**Computed density of states near the Fermi level, distance to the site's neighbours and change in volume per atom of point defects in crystals that contain tin**

Below are 9 point defects in crystals that contain tin with their density of states near the Fermi level, distance to the site's neighbours and change in volume per atom. All values are calculated: rev-vdW-DF2, run in VASP 6.6.1.

| crystal | crystal structure | defect | DOS within 0.4 eV of the Fermi level (states/eV per atom) | mean distance to neighbours (Å) | change in volume (%) |
|---|---|---|---|---|---|
| SnTeS | P3m1 | Bi-doped, cell of 24 atoms | 0.510 | 2.9580 | 2.04 |
| VSnSe2S2 | P-3m1 | Al-doped, cell of 24 atoms | 0.473 | 2.4328 | −4.97 |
| PtSnSe4 | P2/m | Bi-doped, cell of 24 atoms | 0.278 | 2.9514 | 0.68 |
| Pt2SnSe6 | P-3m1 | 4.17% Sb | 0.269 | 2.8905 | −0.64 |
| CuSn3O4 | P4mm | Ag-doped, cell of 32 atoms | 0.243 | 2.4651 | −3.06 |
| Sn | diamond | 6.25% Al | 0.207 | 2.7088 | −2.54 |
| CuSn5O6 | P4mm | 16.7% N | 0.198 | 1.9553 | −2.58 |
| SnO | Pmmn | 25% Ga, −1.6% biaxial strain in the (100) plane | 0.192 | 2.0746 | −5.23 |
| Cd2Sn2Se3S | Pm | 12.5% Ga | 0.174 | 2.8972 | −0.41 |

Where the distance to the site's neighbours is larger, the change in volume per atom is mostly larger as well. Al-doped VSnSe2S2 and CuSn5O6 with 16.7% N go against this. Al-doped VSnSe2S2 has the larger distance to the site's neighbours (2.4328 Å against 1.9553 Å), yet its change in volume per atom is smaller: −4.97 % against −2.58 %. The distance to the site's neighbours ranges from 1.9553 Å for CuSn5O6 with 16.7% N to 2.9580 Å for Bi-doped SnTeS.